Calculations with PBEsol, run in GPAW, provide the change in volume per atom, maximum gap near the Fermi level and distance to the site's neighbours of the 8 strontium-doped crystals in the table below.

```
crystal   crystal structure                                                               defect  change in volume (%)  max. gap near the Fermi level (eV)  mean distance to neighbours (Å)
KCrS2                  R-3m                                           Sr-doped, cell of 28 atoms                 -1.65                                 0.7                            2.980
K3LiGe4                Pnma                                           Sr-doped, cell of 32 atoms                 -1.12                                 0.8                            3.807
Ba3Sc2S6             I4/mmm                                           Sr-doped, cell of 33 atoms                 -0.66                                 1.0                            3.500
KMnF3      cubic perovskite                                           Sr-doped, cell of 40 atoms                  1.23                                 1.9                            2.779
KLiTe                P4/nmm                                           Sr-doped, cell of 24 atoms                  0.56                                 2.3                            3.457
RbKH2                P4/mmm                                           Sr-doped, cell of 32 atoms                 -0.10                                 2.3                            2.545
Mg2OsH6               Fm-3m                                           Sr-doped, cell of 36 atoms                  6.18                                 3.1                            2.498
NaI                  I4/mmm  Sr-doped, −1.2% biaxial strain in the (001) plane, cell of 32 atoms                  2.48                                 3.6                            3.226
```

The maximum gap near the Fermi level ranges from 0.7 eV for Sr-doped KCrS2 to 3.6 eV for Sr-doped NaI. As a rule, the maximum gap near the Fermi level is larger where the change in volume per atom is larger. Sr-doped KMnF3 runs against this tendency: its change in volume per atom is larger than that of Sr-doped RbKH2 (1.23 % against -0.10 %), yet its maximum gap near the Fermi level is smaller (1.9 eV against 2.3 eV). Crystals that contain potassium, 5 in this table, reach a mean maximum gap near the Fermi level of 1.6 eV, while the others average 2.6 eV.